## Computed densities of states near the Fermi level of crystals that contain ruthenium

I calculated the densities of states near the Fermi level of 14 crystals that contain ruthenium with PBE in FLEUR MaX-R8.1. The results are in the table. These values rest on structures relaxed with PBEsol. The mean atomic mass is not an output of the calculations but is fixed by the formula.

| crystal | mean atomic mass (u) | DOS within 0.2 eV of the Fermi level (states/eV per atom) |
|---|---|---|
| AlRu (CsCl type) | 64 | 0.775 |
| CoPdRuSi6 (Imm2) | 48 | 0.208 |
| CoRhRu (I4mm) | 88 | 1.287 |
| TiNiRuW (F-43m) | 98 | 1.089 |
| Ti2NbRu3 (P4/mmm) | 82 | 0.546 |
| ZrRuN2 (P-3m1) | 55 | 0.644 |
| Ba2TaRuO6 (Fm-3m) | 65 | 0.346 |
| NiIr2Ru (P3m1) | 136 | 1.188 |
| CrRu3N4 (P-6m2) | 51 | 0.668 |
| CuRu (R-3m) | 82 | 1.115 |
| ZrRu3C (Pm-3m) | 81 | 0.294 |
| Ni2Ir3Ru (P3m1) | 133 | 1.278 |
| RuMo (P4/mmm) | 99 | 1.060 |
| Zr2RuC (P6_3/mmc) | 74 | 0.677 |

- CoRhRu has the highest density of states near the Fermi level in the table (1.287 states/eV per atom). The lowest density of states near the Fermi level belongs to CoPdRuSi6 (0.208 states/eV per atom).
- In most cases, the crystal with the higher density of states near the Fermi level also has the higher mean atomic mass.
- AlRu and Ti2NbRu3 go against this. The density of states near the Fermi level of AlRu is higher (0.775 states/eV per atom against 0.546 states/eV per atom), but its mean atomic mass is lower (64 u against 82 u).
- CrRu3N4 and ZrRu3C do not fit the tendency either. With 0.668 states/eV per atom, the density of states near the Fermi level of CrRu3N4 is higher than the 0.294 states/eV per atom of ZrRu3C, but the mean atomic mass of CrRu3N4 is lower, at 51 u against 81 u.
- Split the table by whether the crystals contain nickel: the 3 that do average 1.185 states/eV per atom in density of states near the Fermi level, the others 0.693 states/eV per atom.